### Computed effective hole mass and effective electron mass for crystals of four elements

We calculated the effective hole mass and effective electron mass of 11 crystals of four elements with PBE, running the calculations in CP2K 2026.2. The table gathers the results. The geometry of each crystal comes from an earlier relaxation with r2SCAN, a separate method. The mean atomic mass is listed for convenience. It is taken from the formula, not from the calculations.

```
crystal      structure  mean atomic mass (u)  hole mass (mₑ)  electron mass (mₑ)
K3NaSe2O6          P-3                    33           2.237                1.36
Zr2SiGeO8         Imm2                    34           1.787                0.49
ZrSiGe2O6         Amm2                    36           0.893                0.48
Mg3Zn3Ga4N8         C2                    37           0.403                0.13
SiGeSn2O8         Pmmm                    39           1.813                0.21
K3NaTe2O6          P-3                    41           2.048                1.20
Ta3NbAl4O16       Immm                    42           1.647                0.94
ZrHf2SnO8        I-42m                    58           1.572                0.94
ZrHf2SnS8        I-42m                    69           0.621                0.59
Zn2CdHgS4         P3m1                    72           0.431                0.11
AlGaIn6Se8        Amm2                    89           0.414                0.43
```

A crystal with a larger effective electron mass will, more often than not, also have a larger effective hole mass. Not every pair follows this rule. ZrHf2SnS8 has a larger effective electron mass than SiGeSn2O8 (0.59 mₑ against 0.21 mₑ), yet its effective hole mass is smaller: 0.621 mₑ against 1.813 mₑ. The 7 crystals that contain oxygen have a mean effective hole mass of 1.714 mₑ. For the others the mean is 0.467 mₑ. Start by finding the ends of the range. K3NaSe2O6 has the largest effective hole mass in the table, 2.237 mₑ, and Mg3Zn3Ga4N8 has the smallest effective hole mass, 0.403 mₑ. We cannot tell from these calculations whether all of the crystals can be made. Some of them exist only on paper.